Below are volume per atom and density for 14 crystals that contain lanthanum. They come from calculations with LDA, carried out in VASP. Volumes from LDA usually come out a little smaller than measured, which makes the densities slightly too high.

| crystal | volume per atom (Å³) | density (g/cm³) |
|---|---|---|
| LaSi6 (Cmcm) | 18.03 | 4.0 |
| LaYO3 (P-6m2) | 19.79 | 4.6 |
| La2S3 (P-3m1) | 24.91 | 5.0 |
| LaYCu2O4 (P2/m) | 15.95 | 5.5 |
| LaRu4P12 (Im-3) | 15.08 | 5.9 |
| La2AlGaSe6 (C2/m) | 23.42 | 6.0 |
| LaScO3 (Pnma) | 12.78 | 6.0 |
| LaTiO3 (Pnma) | 11.75 | 6.6 |
| LaLuAl2O6 (I-42m) | 10.08 | 7.6 |
| La3LuO6 (Cm) | 14.73 | 7.8 |
| LaAuSb2 (P4/nmm) | 24.81 | 9.7 |
| LaHg (CsCl type) | 27.46 | 10.3 |
| La2Pd3Pt3 (P-4m2) | 17.64 | 13.9 |
| LaCe2Ir9 (R3m) | 17.51 | 17.0 |

Knowing the volume per atom of a crystal here says little about its density. For reference: density equals mean atomic mass over volume per atom. If the mass is in u and the volume in Å³, a factor of 1.6605 converts the result to g/cm³.